Calculated volume per atom, density of states near the Fermi level and formation energy for crystals that contain tin

For 11 crystals that contain tin, I give the volume per atom, density of states near the Fermi level and formation energy below. These are calculated values, obtained with PBEsol as implemented in the unnamed code. Unlike the other columns, the mean atomic mass follows from the formula alone.

```
crystal,mean atomic mass (u),volume per atom (Å³),DOS within 0.2 eV of the Fermi level (states/eV per atom),formation energy (eV/atom)
NiAuSn (I4/mmm),125,17.0,0.7,-0.154
AgSn2 (R-3m),115,24.8,0.5,0.000
InSn (C222),117,26.7,0.5,0.017
Ni3Au3Sn2 (R-3m),126,15.8,0.5,-0.068
CuSnSb (Pmn2_1),101,22.2,0.4,0.021
Hf2SnC (P6_3/mmc),122,17.0,0.4,-0.850
Ir3Sn2S2 (R-3m),125,17.8,0.4,-0.311
WGeSn (C2/m),125,17.1,0.3,0.185
CuAuPd2Sn2 (P-3m1),118,16.8,0.3,-0.279
SrSi2Sn2 (P-3m1),76,25.9,0.3,-0.161
GeSn2C (P6_3mc),81,21.8,0.2,0.654
```

Where the mean atomic mass is higher, the volume per atom is usually smaller. Compare InSn with GeSn2C: InSn has the higher mean atomic mass (117 u versus 81 u), but a volume per atom (26.7 Å³) that is larger than that of GeSn2C (21.8 Å³).